Crystals that contain lead: band gap and effective hole mass

Below are 11 crystals that contain lead. We calculated their band gap and effective hole mass with PW91, using VASP 6.6.1. The structures used here come from an earlier relaxation with PBEsol, which is another method.

```
crystal      structure  band gap (eV)  hole mass (mₑ)
Pb8Te4Se3S        R-3m            0.4           0.101
Pb8Te4SeS3        R-3m            0.5           0.109
SrHf2PbSe6        Amm2            0.5           0.265
Ti3SnPb2O9      P4/mmm            1.3           0.434
NbAlPb2O6       P4/mmm            0.8           0.454
Hf3SnPb2O9      P4/mmm            2.2           0.467
Si9GePb2C12       P3m1            1.9           0.663
SrHf2PbO6         Amm2            3.5           0.675
SiSnPb2O6          R-3            1.5           0.725
Si9Ge2PbC12       P3m1            1.6           0.849
CaPbF4            R-3m            4.6           4.553
```

- Crystals with a larger band gap tend to have a larger effective hole mass as well.
- Compare Hf3SnPb2O9 (band gap 2.2 eV, effective hole mass 0.467 mₑ) with SiSnPb2O6 (band gap 1.5 eV, effective hole mass 0.725 mₑ). Hf3SnPb2O9 has the larger band gap, yet the smaller effective hole mass.
- The effective hole mass spans from 0.101 mₑ for Pb8Te4Se3S to 4.553 mₑ for CaPbF4.